**A table of Debye temperature and density for crystals that contain silicon**

The table below lists the Debye temperature and density of 6 crystals that contain silicon. All values were calculated with MACE-MPA-0 using MACE.

```
crystal	structure	elastic Debye temperature (K)	density (g/cm³)
ScVSi2	Pmma	257.30	4.228
Si5Ge6Sn	Cm	340.34	4.225
Si3Ge2Sn2C3	P3m1	353.93	4.872
TaCr3Si4	R3	494.19	6.912
Zr2TiSiO8	I-4m2	584.36	4.429
TaMo2Si5Ge	Cm	605.78	7.681
```

Of all the crystals listed, TaMo2Si5Ge has the highest density, at 7.681 g/cm³. The lowest density belongs to Si5Ge6Sn, at 4.225 g/cm³. Crystals with a higher density tend to have a higher Debye temperature as well. An exception is ScVSi2. Its density (4.228 g/cm³) is higher than that of Si5Ge6Sn (4.225 g/cm³), while its Debye temperature (257.30 K) is lower than that of Si5Ge6Sn (340.34 K).